# Minimum direct gap, volume per atom and density of crystals that contain sulfur

Using PBE as implemented in CP2K, we computed the minimum direct gap, volume per atom and density of 12 crystals that contain sulfur, and the table shows them side by side. No calculation is behind the mean atomic mass. The formula of each crystal determines it. These results say nothing about whether each crystal can be made. Some of them have so far existed only on paper.

```
crystal     structure  minimum direct gap (eV)  mean atomic mass (u)  volume per atom (Å³)  density (g/cm³)
CdHgS2         Pmn2_1                     0.20                 94.28                  26.9            5.820
NaLaS2           R-3m                     2.91                 56.51                  26.0            3.612
Zn6TeSe3S2         C2                     1.12                 68.41                  23.5            4.842
ZrHf2TiS8       P-42m                     0.64                 62.71                  20.1            5.187
Zn2SeS             Cm                     1.46                 60.45                  22.0            4.563
NaLaSO         P4/nmm                     3.03                 52.49                  20.3            4.294
Zn2TeS            R3m                     0.23                 72.60                  24.9            4.835
Ca2SeS          P-6m2                     2.81                 47.80                  30.8            2.578
Al2Tl2SO3        R-3m                     1.91                 67.85                  20.1            5.618
Rb2S3          Cmc2_1                     1.29                 53.42                  32.5            2.729
Cu3BiS3           R-3                     0.61                 70.83                  19.2            6.140
ZrHfS4         P2_1/m                     1.18                 66.33                  20.4            5.409
```

In most rows, mean atomic mass and minimum direct gap pull in opposite directions: a higher mean atomic mass usually comes with a smaller minimum direct gap. One pair that goes against it is Al2Tl2SO3 and ZrHf2TiS8. Although Al2Tl2SO3 has the higher mean atomic mass, 67.85 u compared with 62.71 u, its minimum direct gap of 1.91 eV is larger than the 0.64 eV of ZrHf2TiS8. Of all the crystals listed, NaLaSO has the largest minimum direct gap (3.03 eV) and CdHgS2 the smallest minimum direct gap (0.20 eV). The mean atomic mass of NaLaSO is 52.49 u, almost that of Rb2S3, 53.42 u. Their minimum direct gaps, 3.03 eV and 1.29 eV, are clearly apart.